Table of maximum gap near the Fermi level and defect formation energy for copper interstitials

This entry covers 6 copper interstitials. Their maximum gap near the Fermi level and defect formation energy were calculated with PBEsol, using Quantum ESPRESSO.

| crystal | crystal structure | defect | max. gap near the Fermi level (eV) | defect formation energy (eV) |
|---|---|---|---|---|
| ZrHfO4 | Pc | Cu interstitial, cell of 25 atoms | 2.691 | 4.358 |
| YSc2In2N5 | R-3m | Cu interstitial, cell of 31 atoms | 1.350 | 4.381 |
| BeCdSeS | Pmm2 | Cu interstitial, cell of 33 atoms | 1.190 | 2.653 |
| Y2ScInN4 | C2/m | Cu interstitial, cell of 33 atoms | 0.879 | 3.664 |
| ZnSiN2 | P3m1 | Cu interstitial, cell of 37 atoms | 0.705 | 2.167 |
| Ga7SbAs2P4 | Cm | Cu interstitial, cell of 29 atoms | 0.268 | 1.874 |

The largest maximum gap near the Fermi level here is 2.691 eV, for the Cu interstitial in ZrHfO4. The smallest is 0.268 eV, for the Cu interstitial in Ga7SbAs2P4. Crystals with a higher defect formation energy mostly have a larger maximum gap near the Fermi level as well. The tendency has exceptions.

Compare the Cu interstitial in YSc2In2N5 with the Cu interstitial in ZrHfO4. The defect formation energy of the Cu interstitial in YSc2In2N5 is higher, at 4.381 eV versus 4.358 eV. Its maximum gap near the Fermi level, at 1.350 eV versus 2.691 eV, is smaller all the same. The defect formation energy hardly separates the Cu interstitial in ZrHfO4 (4.358 eV) from the Cu interstitial in YSc2In2N5 (4.381 eV). The maximum gap near the Fermi level does, with 2.691 eV against 1.350 eV. Defect energies refer to neutral defects. The reference for added or removed atoms is the pure elements.